Band gap and volume per atom for crystals of three elements

Using GPAW with revPBE, we calculated the band gap and volume per atom of 12 crystals of three elements, and the results are collected in the table. Values of mean atomic mass follow from the formula alone.

| crystal | structure | band gap (eV) | mean atomic mass (u) | volume per atom (Å³) |
|---|---|---|---|---|
| LiNbO3 | R-3 | 4.008 | 30 | 11.778 |
| Al4As3P | Pmm2 | 1.431 | 45 | 23.246 |
| LiBiO3 | R-3 | 1.285 | 53 | 13.703 |
| SrSnO3 | cubic perovskite | 0.915 | 51 | 14.076 |
| AlGa3Sb4 | P3m1 | 0.000 | 90 | 30.691 |
| ZnGeN2 | R3m | 0.000 | 42 | 12.223 |
| InBP2 | P3m1 | 0.000 | 47 | 18.685 |
| VGaC2 | P3m1 | 0.000 | 36 | 12.773 |
| MgAu2C2 | P-3m1 | 0.000 | 88 | 14.801 |
| Y3GaC | Pm-3m | 0.000 | 70 | 23.323 |
| MgNi3B | Pm-3m | 0.000 | 42 | 11.782 |
| CsHgSb | P6_3/mmc | 0.000 | 152 | 44.522 |

At 44.522 Å³, the volume per atom of CsHgSb is the largest listed. LiNbO3 sits at the other end with 11.778 Å³. Volume per atom and mean atomic mass tend to rise together here: where the volume per atom is larger, the mean atomic mass is usually higher too. For Al4As3P (volume per atom 23.246 Å³, mean atomic mass 45 u) and LiBiO3 (volume per atom 13.703 Å³, mean atomic mass 53 u), the tendency fails: the larger volume per atom belongs to Al4As3P, yet its mean atomic mass is lower. Densities calculated with revPBE are usually slightly too low, since its volumes are slightly larger than measured.